Below are the density of states near the Fermi level, lattice parameter a, formation energy and minimum optical phonon frequency for 9 crystals of space group P4/mmm that contain silicon. All values are my own calculations, done with PBEsol in CP2K 2026.2.

| crystal | DOS within 0.2 eV of the Fermi level (states/eV per atom) | a (Å) | formation energy (eV/atom) | min. optical phonon at Γ (cm⁻¹) |
|---|---|---|---|---|
| TiPdSi2 | 0.47 | 3.986 | −0.58 | 87 |
| TiNiSi2 | 0.47 | 3.780 | −0.57 | −75 |
| CoRuSi2 | 0.46 | 2.881 | −0.54 | 130 |
| CoPtSi4 | 0.21 | 3.843 | −0.51 | 142 |
| CoNiSi4 | 0.19 | 3.784 | −0.50 | 174 |
| NiIrSi4 | 0.18 | 3.931 | −0.48 | 125 |
| CoIrSi4 | 0.36 | 3.826 | −0.48 | 141 |
| FeNiSi4 | 0.44 | 3.788 | −0.42 | 168 |
| CoPdSi4 | 0.21 | 3.819 | −0.40 | 156 |

Sorting by minimum optical phonon frequency roughly sorts by formation energy too, since higher minimum optical phonon frequencies tend to come with higher formation energies. An exception is CoPtSi4: its minimum optical phonon frequency is higher than that of NiIrSi4 (142 cm⁻¹ against 125 cm⁻¹), yet its formation energy is lower (−0.51 eV/atom against −0.48 eV/atom).

Where the table shows a phonon frequency below zero, the frequency is in fact imaginary, so the structure would not stay in this form.